The table lists the elastic constant C13, Young's modulus and elastic constant C33 of 13 crystals that contain oxygen, calculated with SevenNet-0 in SevenNet 0.13.0.

| crystal | structure | C13 (GPa) | Young's modulus (GPa) | C33 (GPa) |
|---|---|---|---|---|
| BaSrPb2O6 | P4/mmm | 45 | 110.56 | 213.7 |
| WPb2TeO8 | I-4 | 49 | 50.49 | 81.5 |
| Mg4HfGeO8 | P3m1 | 61 | 51.73 | 270.1 |
| CaZrO2F2 | R3m | 83 | 144.08 | 167.2 |
| Al3InC2O2 | P3m1 | 86 | 132.95 | 205.6 |
| ZrTiMn2O6 | R3 | 90 | 116.32 | 178.6 |
| BaSr2Ti3O9 | P-3m1 | 97 | 245.45 | 296.5 |
| TiTaPb2O6 | P4/mmm | 102 | 178.41 | 257.9 |
| ScZnAlO4 | R3m | 118 | 168.60 | 272.9 |
| HfZn2SnO6 | R3 | 119 | 181.86 | 232.1 |
| Mn2CdO4 | I4_1/a | 122 | 92.83 | 155.6 |
| HfZn2SiO6 | R3 | 150 | 247.17 | 289.6 |
| Li2TaPO6 | R-3 | 151 | 286.42 | 334.8 |

Most crystals with a higher Young's modulus also show a higher elastic constant C33. One exception is CaZrO2F2 against Mg4HfGeO8: CaZrO2F2 has the higher Young's modulus (144.08 GPa against 51.73 GPa), yet its elastic constant C33 is lower (167.2 GPa against 270.1 GPa). The Young's modulus is highest for Li2TaPO6, at 286.42 GPa, and lowest for WPb2TeO8, at 50.49 GPa.